The electron affinity and minimum direct gap of films that contain aluminium

We calculate the electron affinity and minimum direct gap of 12 films that contain aluminium with HSE06@PBE, using GPAW, and collect the values in the table below. Before these calculations, the crystal structures are relaxed with r2SCAN.

```
crystal            crystal structure    film  electron affinity (eV)  minimum direct gap (eV)
MgAl2C2(10-11)                 P-3m1   7.9 Å                     1.8                      2.4
AlB2N3(010)                       Cc  12.1 Å                     2.4                      3.9
AlGa2N3(100)                    Imm2   9.5 Å                     3.4                      3.3
AlGaInP3(010)                     Cm   3.9 Å                     3.4                      2.9
InAlSb2(11-20)                  P3m1   4.5 Å                     3.5                      2.0
Al2GaInSb2P2(010)                 Cm   8.3 Å                     3.5                      1.6
AlAs(10-10)                 wurtzite  14.0 Å                     3.5                      2.4
AlGa4As5(100)                   Imm2   8.1 Å                     3.7                      1.7
AlSb(110)                zinc blende  13.1 Å                     3.9                      1.9
AlGa4P5(100)                    Imm2   7.8 Å                     3.9                      2.0
Al3Ga2P5(010)                     Cm   7.7 Å                     4.0                      2.3
AlGa2Sb3(100)                  I-4m2   6.6 Å                     4.4                      1.0
```

The electron affinity and the minimum direct gap largely run against each other: a larger electron affinity usually comes with a smaller minimum direct gap. Compared with Al2GaInSb2P2(010), Al3Ga2P5(010) has a larger electron affinity, 4.0 eV against 3.5 eV, but a minimum direct gap that is larger, 2.3 eV against 1.6 eV. The electron affinity ranges from 1.8 eV for MgAl2C2(10-11) to 4.4 eV for AlGa2Sb3(100). The 7 crystals that contain gallium have a mean electron affinity of 3.8 eV, the others a mean of 3.0 eV.